## Minimum optical phonon frequency, maximum zone-centre phonon frequency without LO shift, lattice parameter a and formation energy computed for crystals of the WC type

For 8 crystals of the WC type we compute the minimum optical phonon frequency, maximum zone-centre phonon frequency without LO shift, lattice parameter a and formation energy with PET-OMat-S, using UPET, and collect the results in the table below.

| crystal | min. optical phonon at Γ (cm⁻¹) | max. phonon at Γ, no LO shift (cm⁻¹) | a (Å) | formation energy (eV/atom) |
|---|---|---|---|---|
| AlNi | 226.3 | 362.25 | 2.755 | -0.4609 |
| NbCu | 113.2 | 223.11 | 2.782 | 0.2461 |
| WC | 565.9 | 613.09 | 2.927 | -0.1771 |
| NbAl | 203.5 | 367.12 | 2.958 | -0.1879 |
| TaN | 501.4 | 528.91 | 2.960 | -1.1951 |
| TiC | -120.7 | 414.35 | 3.028 | -0.1799 |
| WSi | 319.6 | 400.11 | 3.097 | -0.0590 |
| WGe | 182.5 | 278.10 | 3.120 | 0.2375 |

Among these crystals, WGe has the largest lattice parameter a, 3.120 Å, and AlNi the smallest, 2.755 Å. Across the table, the formation energy and the lattice parameter a vary without a recognizable pattern. For the 3 crystals that contain tungsten, the lattice parameter a averages 3.048 Å. The remaining crystals average 2.897 Å. We see a steady rise in the lattice parameter a when a single element moves down its group: WC 2.927 Å, WSi 3.097 Å, WGe 3.120 Å. In the table, a negative frequency denotes an imaginary one, and an imaginary frequency indicates that the structure is not stable in this form.